## Calculated minimum direct gap and mean nearest-neighbour distance of crystals of space group P2

Below are the minimum direct gap and mean nearest-neighbour distance of 9 crystals of space group P2. The values come from PBEsol calculations done in VASP 6.6.1, not from measurement. The column with the mean atomic mass needs no calculation, since the formula fixes it.

```
crystal,mean atomic mass (u),minimum direct gap (eV),mean nearest-neighbour distance (Å)
SiCO4,17.35,6.45,1.445
SiGeSnO6,35.05,2.90,1.692
ScNb2InO8,39.47,3.38,1.945
AuSbTe2O8,58.49,0.74,1.963
GeSn3O8,46.40,1.27,1.964
Hf2GeSnO8,56.36,3.18,1.971
LaLuTaNbO8,59.64,3.69,1.983
Na6WPbO8,41.06,1.79,2.116
La4Cu2AgAuSe8,101.21,0.95,2.595
```

Of all entries, La4Cu2AgAuSe8 has the largest mean nearest-neighbour distance (2.595 Å), while SiCO4 has the smallest (1.445 Å). As a rule, the mean nearest-neighbour distance tends to be larger where the mean atomic mass is higher. Compare AuSbTe2O8 and Na6WPbO8: AuSbTe2O8 has a higher mean atomic mass, 58.49 u against 41.06 u, and still its mean nearest-neighbour distance of 1.963 Å is smaller than the 2.116 Å of Na6WPbO8.